The values in the table are not measured but calculated: longitudinal speed of sound and Poisson's ratio for 12 crystals that contain nickel, obtained with PET-OMAD-S in UPET.

\begin{tabular}{lrrr}
\hline
crystal & structure & longitudinal speed of sound (km/s) & Poisson's ratio \\
\hline
NiCu3 & Cu3Au type & 5.078 & 0.344 \\
ScNi2Si2 & I4/mmm & 6.444 & 0.331 \\
TaInNi2 & Heusler & 4.614 & 0.367 \\
NiSiGe & half-Heusler & 5.394 & 0.363 \\
YNi2B2C & I4/mmm & 7.000 & 0.300 \\
AlNi & Pmmn & 6.278 & 0.322 \\
TaNbNi2 & P4/mmm & 4.944 & 0.352 \\
Al4Ni3Pt & Im-3m & 5.426 & 0.357 \\
AlNi & C2/m & 6.441 & 0.300 \\
CoNiSi4 & P4/mmm & 7.429 & 0.300 \\
LiNi2P2 & I4/mmm & 6.125 & 0.351 \\
LiNi3H4 & Pm-3m & 6.939 & 0.271 \\
\hline
\end{tabular}

- Looking down the longitudinal speed of sound column, the largest value belongs to CoNiSi4 (7.429 km/s) and the smallest to TaInNi2 (4.614 km/s).
- If we order the crystals by Poisson's ratio, the longitudinal speed of sound mostly falls along the list.
- Not every pair follows this. Although NiSiGe has a higher Poisson's ratio than TaNbNi2 (0.363 against 0.352), its longitudinal speed of sound is higher (5.394 km/s against 4.944 km/s).